## Point defects in crystals that contain silicon: defect formation energy and gap between filled and empty levels

Below are 7 point defects in crystals that contain silicon with their defect formation energy and gap between filled and empty levels, all calculated with PBE using GPAW.

```
crystal,crystal structure,defect,defect formation energy (eV),gap between filled and empty levels (eV)
Ti2NiPtSi2,Pmc2_1,"Ti-on-Pt antisite, cell of 24 atoms",1.7,0.000
Si10GeSn,Cm,"H interstitial, cell of 25 atoms",1.2,0.000
Si8Ge7Sn,R3m,"Si vacancy (site 2 of 8), cell of 47 atoms",0.5,0.000
SiGe11,Cm,"Si-on-Ge antisite (site 11 of 11), cell of 24 atoms",0.1,0.017
SiSnC2,P3m1,"C interstitial, cell of 37 atoms",3.7,0.240
SiO2,I-42d,"Si vacancy, +1% biaxial strain in the (001) plane, cell of 23 atoms",7.6,0.398
Si4SnC5,R3m,"Sn interstitial, cell of 31 atoms",9.2,0.644
```

Split the table: 3 crystals contain germanium, with a mean gap between filled and empty levels of 0.006 eV. The others average 0.321 eV. Crystals with a higher defect formation energy mostly have a larger gap between filled and empty levels. The Ti-on-Pt antisite in Ti2NiPtSi2 breaks this tendency: its defect formation energy is higher than that of the Si-on-Ge antisite in SiGe11 (1.7 eV against 0.1 eV), yet its gap between filled and empty levels is smaller (0.000 eV against 0.017 eV). Each defect is neutral, and its energy is taken for atoms exchanged with the pure elements.